What you see in the table are the lattice parameter a, Drude plasma energy and formation energy of 8 crystals of space group R-3m that contain carbon, calculated with r2SCAN using the unnamed code.

```
crystal  a (Å)  Drude plasma energy (eV)  formation energy (eV/atom)
Zr3C2    3.341                     3.172                     -0.9012
Ti2CO    3.025                     5.718                     -1.9934
VAlC2    2.944                     4.591                     -0.1270
TaVC2    3.068                     5.399                     -0.6380
VMoC2    3.008                     6.742                     -0.2575
Hf3C2    3.287                     3.614                     -0.9417
Ti2AsC   3.239                     4.160                     -0.9645
Ti3C2    3.072                     3.260                     -0.9035
```

Of all the crystals here, VMoC2 has the highest Drude plasma energy, at 6.742 eV, and Zr3C2 has the lowest, at 3.172 eV. Roughly speaking, the crystals with the higher Drude plasma energy are the ones with the smaller lattice parameter a, though there are exceptions. One pair that breaks the pattern is Ti2CO and VAlC2. The Drude plasma energy of Ti2CO is 5.718 eV and that of VAlC2 is 4.591 eV, yet the lattice parameter a of Ti2CO, 3.025 Å, is larger than the 2.944 Å of VAlC2. In the series Ti3C2 3.260 eV, Zr3C2 3.172 eV, Hf3C2 3.614 eV we swap one element for the next one down its group, and the Drude plasma energy doesn't follow a steady rise or fall. If we split the table, the 3 crystals that contain vanadium average 5.577 eV in Drude plasma energy, and the others average 3.985 eV.